This table holds 9 crystals with the Heusler structure. Its columns give the density and volume per atom. All values came from PET-OMat-S calculations in UPET.

| crystal | density (g/cm³) | volume per atom (Å³) |
|---|---|---|
| Eu2InHg | 8.400 | 30.608 |
| TiFe2Si | 6.783 | 11.485 |
| Y2NiIr | 8.999 | 19.777 |
| Li2GaSb | 4.420 | 19.289 |
| MnAlPt2 | 13.203 | 14.844 |
| Ti2NiMo | 7.146 | 14.545 |
| LaMgHg2 | 9.116 | 25.701 |
| Li2CdGe | 4.970 | 16.617 |
| NbNiMo2 | 9.375 | 15.210 |

The volume per atom was largest for Eu2InHg (30.608 Å³) and smallest for TiFe2Si (11.485 Å³). We looked for a link between volume per atom and density. The table showed none that was clear. The density follows from two numbers: the mean atomic mass and the volume per atom. Divide the first by the second. In u and Å³, a factor of 1.6605 gives g/cm³.